# Films that contain yttrium: density of states near the Fermi level, mean nearest-neighbour distance and work function

The 10 films that contain yttrium in the table are listed with their density of states near the Fermi level, mean nearest-neighbour distance and work function. These were obtained from calculations with PBE in Quantum ESPRESSO.

<table>
<tr><th>crystal</th><th>crystal structure</th><th>film</th><th>DOS within 0.2 eV of the Fermi level (states/eV per atom)</th><th>mean nearest-neighbour distance (Å)</th><th>work function (eV)</th></tr>
<tr><td>La3Y(0001)</td><td>P6_3/mmc</td><td>9.0 Å</td><td>2.50</td><td>3.6479</td><td>3.167</td></tr>
<tr><td>Y3AgAu(100)</td><td>–</td><td>8 Å, Au at the surface</td><td>1.35</td><td>2.9767</td><td>3.378</td></tr>
<tr><td>NaYBi(100)</td><td>I4/mmm</td><td>6.7 Å</td><td>0.77</td><td>3.2033</td><td>3.243</td></tr>
<tr><td>YCu(110)</td><td>CsCl type</td><td>14.7 Å</td><td>0.77</td><td>2.8897</td><td>3.246</td></tr>
<tr><td>YGa2(11-20)</td><td>–</td><td>13 Å, Ga at the surface</td><td>0.63</td><td>2.7133</td><td>4.269</td></tr>
<tr><td>YNbSi4(010)</td><td>Amm2</td><td>7.3 Å</td><td>0.59</td><td>2.5505</td><td>4.377</td></tr>
<tr><td>YCo2B2(101)</td><td>I4/mmm</td><td>6.6 Å</td><td>0.48</td><td>2.1058</td><td>4.816</td></tr>
<tr><td>YAuSn(10-10)</td><td>P6_3mc</td><td>12.2 Å</td><td>0.47</td><td>2.8784</td><td>4.494</td></tr>
<tr><td>YO(001)</td><td>rock salt</td><td>12.1 Å</td><td>0.44</td><td>2.4007</td><td>2.631</td></tr>
<tr><td>YS(001)</td><td>rock salt</td><td>13.8 Å</td><td>0.41</td><td>2.7148</td><td>2.454</td></tr>
</table>

In most cases, a crystal whose mean nearest-neighbour distance is larger also has a higher density of states near the Fermi level. An exception: YS(001), with a larger mean nearest-neighbour distance than YCo2B2(101) (2.7148 Å against 2.1058 Å), has a density of states near the Fermi level of 0.41 states/eV per atom, which is lower than the 0.48 states/eV per atom of YCo2B2(101).